Results for crystals that contain germanium: band gaps

Listed below are the band gaps of 10 crystals that contain germanium, as calculated with HSEsol using the unnamed code. Prior to these calculations, all structures had been relaxed with rVV10. Unlike the other columns, the mean atomic mass is not obtained from the calculations but from the formula of each crystal.

| crystal | structure | mean atomic mass (u) | band gap (eV) |
|---|---|---|---|
| GaGe2SbTe5 | P3m1 | 108.30 | 0.00 |
| CuGeO2 | P4/nmm | 42.04 | 0.00 |
| V2Ge2Te5 | P-3m1 | 98.35 | 0.00 |
| Ge2Sb2O5 | P-3m1 | 52.09 | 0.00 |
| MgWGe2O5 | P3m1 | 48.16 | 0.00 |
| GeSb2Te3Se | R3m | 111.13 | 0.30 |
| GePbSe2 | P4mm | 109.44 | 0.47 |
| VGe2BiS5 | P3m1 | 62.83 | 1.01 |
| Ge4TeSeS2 | Pm | 70.15 | 1.15 |
| MgHfGe2O5 | P3m1 | 47.56 | 1.78 |

When the crystals are compared by band gap, no consistent trend in the mean atomic mass is observed.